### Computed elastic constant C11, volume per atom, longitudinal speed of sound and Debye temperature for crystals of space group R3m

Each row of the table is one of 10 crystals of space group R3m, and the columns give the elastic constant C11, volume per atom, longitudinal speed of sound and Debye temperature. These values were obtained by calculation with PET-MAD-S 1.6 in UPET 0.3.1.

| crystal | C11 (GPa) | volume per atom (Å³) | longitudinal speed of sound (km/s) | elastic Debye temperature (K) |
|---|---|---|---|---|
| NbSiC2 | 348 | 12.194 | 8.17 | 643.8 |
| AlInB2As4 | 136 | 19.313 | 5.39 | 377.5 |
| ZnSiAsP | 126 | 20.400 | 5.52 | 375.3 |
| CuGeAsSe | 110 | 21.884 | 4.41 | 281.3 |
| CdZnS2 | 96 | 22.359 | 4.57 | 261.5 |
| Hf4SeS7 | 89 | 23.466 | 3.80 | 258.1 |
| Y2ClF | 97 | 23.781 | 4.66 | 294.0 |
| BaSbH | 47 | 30.254 | 3.18 | 191.6 |
| Al2In3Sb4P | 81 | 30.744 | 4.03 | 230.3 |
| Cd4HgTe5 | 53 | 35.267 | 2.84 | 123.6 |

For volume per atom, the table runs from 12.194 Å³ for NbSiC2 up to 35.267 Å³ for Cd4HgTe5. Sort the rows by volume per atom and the elastic constant C11 mostly drops as you go, so a larger volume per atom usually means a lower elastic constant C11. Not every pair follows this rule. Y2ClF has a larger volume per atom than CdZnS2 (23.781 Å³ against 22.359 Å³), yet its elastic constant C11 is higher: 97 GPa against 96 GPa.